Listed here are 13 crystals with the bcc structure with their density of states near the Fermi level, density, Fermi velocity and lattice parameter a, calculated at the rSCAN level using VASP.

| crystal | DOS within 0.2 eV of the Fermi level (states/eV per atom) | density (g/cm³) | mean Fermi velocity (×10⁵ m/s) | a (Å) |
|---|---|---|---|---|
| Ta | 1.3 | 16.647 | 6.2 | 3.30 |
| Bi | 0.6 | 11.121 | 13.9 | 3.97 |
| Ag | 0.3 | 10.314 | 14.4 | 3.26 |
| Mo | 0.6 | 10.199 | 8.4 | 3.15 |
| Ni | 1.1 | 9.289 | 3.7 | 2.76 |
| Nb | 1.5 | 8.462 | 5.7 | 3.32 |
| Fe | 0.8 | 7.962 | 4.4 | 2.86 |
| Sb | 0.6 | 7.517 | 14.8 | 3.77 |
| In | 0.4 | 7.197 | 16.0 | 3.76 |
| Zr | 1.8 | 6.642 | 4.1 | 3.57 |
| Ti | 2.2 | 4.652 | 3.0 | 3.25 |
| Na | 0.5 | 0.995 | 11.1 | 4.25 |
| Li | 0.4 | 0.545 | 9.2 | 3.48 |

- The table shows a general trend of lower Fermi velocities in crystals with higher densities of states near the Fermi level.
- Sb does not fit this tendency: its density of states near the Fermi level is higher than that of Li (0.6 states/eV per atom against 0.4 states/eV per atom), yet its Fermi velocity is higher (14.8 ×10⁵ m/s against 9.2 ×10⁵ m/s).
- Another case I found runs against the trend as well. For Ta the density of states near the Fermi level is 1.3 states/eV per atom and for Fe it is 0.8 states/eV per atom, so Ta has the higher density of states near the Fermi level. Even so, the Fermi velocity of Ta, 6.2 ×10⁵ m/s, is higher than that of Fe, 4.4 ×10⁵ m/s.
- Ti has the highest density of states near the Fermi level in the table, at 2.2 states/eV per atom, while Ag has the lowest, at 0.3 states/eV per atom.